### Mean nearest-neighbour distance and band gap of crystals of three elements

For 8 crystals of three elements, the mean nearest-neighbour distance and band gap were calculated with r2SCAN+D3(BJ), using the unnamed plane-wave code, and are listed in the table. The mean atomic mass comes from the formula of each crystal rather than from the calculations.

```
crystal          mean nearest-neighbour distance (Å)  band gap (eV)  mean atomic mass (u)
ZrHfS4 (C2/m)                                 2.5437            1.2                 66.33
IrRuO4 (Cmmm)                                 1.9432            0.0                 59.55
Y3InO6 (Pc)                                   2.1956            4.4                 47.75
NbBiC2 (P6_3mc)                               2.1199            0.6                 81.48
KClO3 (R3m)                                   1.7682            5.4                 24.51
Sb4Se3S3 (P2/m)                               2.7165            0.3                 82.01
LuGaO3 (Imm2)                                 1.9884            4.0                 58.54
AlGaO3 (Cm)                                   1.8169            4.0                 28.94
```

Of all entries, IrRuO4 shows the smallest band gap, 0.0 eV, while KClO3 shows the largest, 5.4 eV. On the whole, the band gap and the mean atomic mass move in opposite directions: a larger band gap mostly goes with a lower mean atomic mass. One exception is NbBiC2. Its band gap of 0.6 eV is larger than the 0.0 eV of IrRuO4, but its mean atomic mass, 81.48 u, is higher than that of IrRuO4, 59.55 u. Of the crystals listed, 5 contain oxygen. Their mean band gap is 3.6 eV, compared with 0.7 eV for the others.